Density, band gap and volume per atom across crystals of three elements

Values for density, band gap and volume per atom of 14 crystals of three elements come from r2SCAN calculations run in the unnamed plane-wave code.

```
crystal,density (g/cm³),band gap (eV),volume per atom (Å³)
SrPt6B2 (P6/mmm),14.09,0.0,16.755
Pt4GeTe5 (R-3m),11.24,0.0,22.026
AlRu2Ge (P4/mmm),9.44,0.0,13.270
Hg6As3P (R-3m),9.18,0.0,26.388
Hf3N2O3 (Cmcm),9.10,3.7,13.949
Ag2SiPb (P6_3/mmc),8.35,0.0,22.425
HfTi3N4 (P4/mmm),7.75,0.0,10.126
ZnCdTe2 (Pmc2_1),5.65,1.4,31.788
Zn2CdTe3 (P6_3mc),5.64,1.4,30.736
LaLuF6 (P2/m),5.63,7.1,15.774
ZnGeAs2 (I-42d),5.30,0.6,22.546
Si3GeO8 (C2/m),4.84,4.9,8.153
Ca5SeS4 (C2/m),2.86,2.7,23.690
TiSiO4 (F-43m),1.89,4.6,20.462
```

SrPt6B2 has the highest density (14.09 g/cm³), TiSiO4 the lowest (1.89 g/cm³). A higher density usually goes with a smaller band gap. Compare Hf3N2O3 and ZnGeAs2: the density of Hf3N2O3 is higher (9.10 g/cm³ against 5.30 g/cm³), while its band gap is larger (3.7 eV against 0.6 eV). With almost equal density (9.18 g/cm³ and 9.10 g/cm³), Hg6As3P and Hf3N2O3 still differ clearly in band gap (0.0 eV and 3.7 eV).